Density and bulk modulus computed for a set of crystals of the CdI2 type

Below are the calculated density and bulk modulus of 6 crystals of the CdI2 type. The calculations used rVV10 as implemented in VASP.

```
crystal  density (g/cm³)  bulk modulus (GPa)
PtSe2                8.9                54.2
MoSe2                6.6                47.5
SnSe2                5.6                34.8
ZrTe2                6.1                30.0
CdI2                 5.5                20.5
SnCl2                3.5                20.3
```

Crystals with a higher density tend to have a higher bulk modulus as well, though not in every case. A departure from this pattern is seen for ZrTe2 and SnSe2. Their densities are 6.1 g/cm³ and 5.6 g/cm³, so ZrTe2 has the higher density, but the bulk moduli are 30.0 GPa and 34.8 GPa, so the bulk modulus of ZrTe2 is lower. SnSe2 and CdI2 have nearly the same density (5.6 g/cm³ and 5.5 g/cm³), yet their bulk moduli differ clearly: 34.8 GPa and 20.5 GPa. Averaged over the 3 crystals that contain selenium, the density is 7.0 g/cm³, while the remaining crystals average 5.0 g/cm³.